# The minimum direct gap and ionisation energy of films that contain sodium

This section turns to 9 films that contain sodium, whose minimum direct gap and ionisation energy were computed with PBEsol as implemented in VASP and are listed in the table that follows. The geometries were not relaxed anew here, but taken from an earlier relaxation with PBE.

| crystal | crystal structure | film | minimum direct gap (eV) | ionisation energy (eV) |
|---|---|---|---|---|
| Na2Au2TeSe(010) | Amm2 | 9.3 Å | 2.074 | 5.197 |
| RbNaICl(110) | P4mm | 9.7 Å | 3.943 | 5.740 |
| NaSrP(10-10) | P-62m | 13.3 Å | 0.573 | 2.703 |
| RbNaTiF6(110) | F-43m | 9.0 Å | 4.148 | 8.310 |
| NaBiO2(001) | C2/c | 4.8 Å | 2.329 | 4.822 |
| NaAlO2(010) | Pna2_1 | 7.1 Å | 2.981 | 5.734 |
| NaMgAs(001) | P4/nmm | 14.4 Å | 0.976 | 3.032 |
| Na3AsS4(001) | P-42_1c | 14.4 Å | 1.676 | 5.926 |
| Na2S(010) | Pnma | 4.3 Å | 1.692 | 3.217 |

The highest ionisation energy in the table is found for RbNaTiF6(110), namely 8.310 eV, and the lowest for NaSrP(10-10), namely 2.703 eV. As a rough tendency, rather than a strict rule, the minimum direct gap is larger for those crystals whose ionisation energy is higher. An exception can be seen in Na3AsS4(001) compared with NaBiO2(001), since Na3AsS4(001) has a higher ionisation energy (5.926 eV as opposed to 4.822 eV) but a smaller minimum direct gap (1.676 eV as opposed to 2.329 eV).